# Density and mean nearest-neighbour distance in a set of crystals of three elements

To get a feel for how such data can be read, we start from a table of 11 crystals of three elements. Their density and mean nearest-neighbour distance were calculated with CHGNet 0.3.0 in the chgnet package. The mean atomic mass in the table is not a result of the calculations. It follows directly from the chemical formula.

| crystal | structure | mean atomic mass (u) | density (g/cm³) | mean nearest-neighbour distance (Å) |
|---|---|---|---|---|
| Pb2TeS | R-3m | 143.5 | 7.68 | 3.0833 |
| ScAuSn | half-Heusler | 120.2 | 8.63 | 2.8245 |
| KTaSe3 | cubic perovskite | 91.4 | 5.54 | 2.7905 |
| Ge2TeSe | Cm | 88.0 | 5.61 | 2.7184 |
| TiSiGe | Fdd2 | 49.5 | 5.42 | 2.5982 |
| Ti2Co3Rh3 | P-4m2 | 72.7 | 9.16 | 2.5905 |
| BaBiO3 | R-3 | 78.9 | 7.61 | 2.3012 |
| ZrHfO4 | Pmmn | 55.6 | 8.02 | 2.0763 |
| ZrTiO4 | Pmma | 33.8 | 4.23 | 1.9972 |
| VInO4 | Cmcm | 38.3 | 4.42 | 1.8072 |
| InBO3 | R-3c | 34.7 | 5.27 | 1.5515 |

The mean atomic mass and the density generally go up together here: where the mean atomic mass is higher, the density is usually higher too. We should not expect the rule to hold for every pair. For KTaSe3 and ZrHfO4, the mean atomic mass values are 91.4 u and 55.6 u, so KTaSe3 has the higher one, but the density values are 5.54 g/cm³ and 8.02 g/cm³, and the density of KTaSe3 is lower.

Comparing KTaSe3 and ZrHfO4, we find that KTaSe3 has the heavier atoms but still the lower density. Density is the mean atomic mass divided by the volume per atom, and the volume per atom of KTaSe3 is 27.382 Å³, compared with 11.523 Å³ for ZrHfO4. That difference in volume explains the result. Reading down the column, we find that the density is highest for Ti2Co3Rh3, at 9.16 g/cm³, and lowest for ZrTiO4, at 4.23 g/cm³.